### Computed effective hole mass, mean nearest-neighbour distance and maximum zone-centre phonon frequency without LO shift of crystals of two elements

The following 6 crystals of two elements were calculated with vdW-DF-C09. The program was SIESTA. The table shows their effective hole mass, mean nearest-neighbour distance and maximum zone-centre phonon frequency without LO shift. The mean atomic mass in the table was not computed. It is fixed by the chemical formula.

```
crystal  structure  mean atomic mass (u)  hole mass (mₑ)  mean nearest-neighbour distance (Å)  max. phonon at Γ, no LO shift (cm⁻¹)
NiCl2         R-3m                 43.20           1.202                               2.3691                                   270
AuI       P4_2/ncm                161.94           0.505                               2.7026                                   209
WSe2      P6_3/mmc                113.93           0.843                               2.5560                                   300
GaN       wurtzite                 41.87           0.417                               1.9586                                   665
WS2       P6_3/mmc                 82.65           0.616                               2.4162                                   436
AuCl      P4_2/ncm                116.21           0.802                               2.3667                                   341
```

On the whole, the mean nearest-neighbour distance is smaller where the maximum zone-centre phonon frequency without LO shift is higher. This is a tendency, not a law. WSe2 is an exception. Its maximum zone-centre phonon frequency without LO shift is higher than that of NiCl2 (300 cm⁻¹ against 270 cm⁻¹). Yet its mean nearest-neighbour distance, 2.5560 Å, is larger than that of NiCl2, 2.3691 Å. At the top of the range lies GaN, with a maximum zone-centre phonon frequency without LO shift of 665 cm⁻¹. At the bottom lies AuI, with 209 cm⁻¹.